# Results for point defects in crystals that contain fluorine: defect formation energy, maximum atomic spin moment and gap between filled and empty levels

The table lists the defect formation energy, maximum atomic spin moment and gap between filled and empty levels of 11 point defects in crystals that contain fluorine, calculated with PBE in GPAW 26.7.0.

```
crystal	crystal structure	defect	defect formation energy (eV)	max. spin moment of an atom (μB)	gap between filled and empty levels (eV)
CdSnF6	R-3	Cd vacancy, cell of 31 atoms	9.255	0.16	0.00
RbMgF3	cubic perovskite	Mg vacancy, cell of 34 atoms	11.833	0.15	0.00
Rb2SnF6	P-3	Rb vacancy, cell of 26 atoms	6.913	0.05	0.00
MgZnF4	Cmmm	Zn vacancy, −2% biaxial strain in the (001) plane, cell of 23 atoms	8.436	0.30	0.00
BaClF	P4/nmm	Ba vacancy, cell of 23 atoms	11.036	0.14	0.00
AlF3	Cmcm	Al vacancy (site 2 of 2), cell of 23 atoms	3.389	0.38	0.02
RhF3	R-3c	Rh vacancy, cell of 31 atoms	3.314	0.60	0.04
MgF2	rutile	F vacancy, +1.5% biaxial strain in the (001) plane, cell of 23 atoms	6.737	0.04	0.48
GaF3	R-3c	Ga vacancy, cell of 31 atoms	3.279	0.37	0.49
BaSrF4	Pmn2_1	F vacancy (next to 1 Ba and 2 Sr), cell of 23 atoms	6.278	0.03	0.56
KH3F4	R-3c	F vacancy (next to 3 H), cell of 31 atoms	6.167	0.06	0.90
```

In general, the defect formation energy was lower where the gap between filled and empty levels was larger. Against this, the F vacancy in BaSrF4 had a larger gap between filled and empty levels than the Rh vacancy in RhF3 (0.56 eV and 0.04 eV), while its defect formation energy was higher (6.278 eV and 3.314 eV). Only neutral defects were considered, and the pure elements served as the reservoirs for exchanged atoms.